The table below lists the Fermi velocity and density of 9 crystals of space group I4/mmm, as I calculated them with AM05 in VASP 6.6.1.

| crystal | mean Fermi velocity (×10⁵ m/s) | density (g/cm³) |
|---|---|---|
| CsO2 | 0.9 | 3.89 |
| Ti3Ag | 2.0 | 6.37 |
| VAl3 | 2.2 | 3.80 |
| V2Ga | 2.7 | 7.07 |
| V2Al | 2.8 | 5.17 |
| V2In | 3.4 | 7.73 |
| AlRe2 | 4.9 | 15.76 |
| Cu3Au | 10.3 | 12.57 |
| AgAu2 | 11.9 | 16.42 |

- As a rule, the density and the Fermi velocity rise together in this table, though not in every case.
- The tendency does not hold for CsO2 and VAl3. The density of CsO2 is higher (3.89 g/cm³ against 3.80 g/cm³), but its Fermi velocity (0.9 ×10⁵ m/s) is lower than that of VAl3 (2.2 ×10⁵ m/s).
- No crystal here has a Fermi velocity above that of AgAu2 (11.9 ×10⁵ m/s) or below that of CsO2 (0.9 ×10⁵ m/s).
- For V2Al 2.8 ×10⁵ m/s, V2Ga 2.7 ×10⁵ m/s, V2In 3.4 ×10⁵ m/s, I find the Fermi velocity going up at some steps and down at others.